For 16 crystals of space group R-3m, the effective hole mass and minimum direct gap were computed with r2SCAN+rVV10 using VASP, and the results are collected in the following table.

| crystal | hole mass (mₑ) | minimum direct gap (eV) |
|---|---|---|
| LiYS2 | 0.9 | 3.348 |
| PbBi2Te4 | 0.2 | 0.830 |
| Al4C3 | 0.8 | 2.363 |
| ZrIN | 0.7 | 2.146 |
| NaTlO2 | 1.1 | 1.155 |
| B | 0.3 | 1.965 |
| LiYTe2 | 0.4 | 2.419 |
| SnPbBr4 | 2.8 | 2.498 |
| AlSiSe | 0.4 | 2.056 |
| SnBiSbTe4 | 0.2 | 0.540 |
| GeSb2Te4 | 0.1 | 0.427 |
| SnPbCl4 | 2.2 | 2.996 |
| NaCuI2 | 1.1 | 1.970 |
| LiAgCl2 | 1.0 | 3.544 |
| NaN3 | 2.1 | 4.822 |
| AlAuO2 | 0.4 | 2.240 |

When the crystals are compared in pairs, the one with the larger effective hole mass usually also has the larger minimum direct gap. Compare NaTlO2 and LiYTe2: the effective hole mass is larger for NaTlO2 (1.1 mₑ against 0.4 mₑ), whereas the minimum direct gap of NaTlO2 is smaller (1.155 eV against 2.419 eV). This does not follow the tendency. For NaCuI2 and Al4C3, the tendency is not followed either. NaCuI2 is found to have the larger effective hole mass of the two (1.1 mₑ and 0.8 mₑ, respectively), whereas the minimum direct gap calculated for NaCuI2 (1.970 eV) is smaller than that calculated for Al4C3 (2.363 eV). Of the crystals listed, NaN3 has the largest minimum direct gap, 4.822 eV, and GeSb2Te4 has the smallest minimum direct gap, 0.427 eV.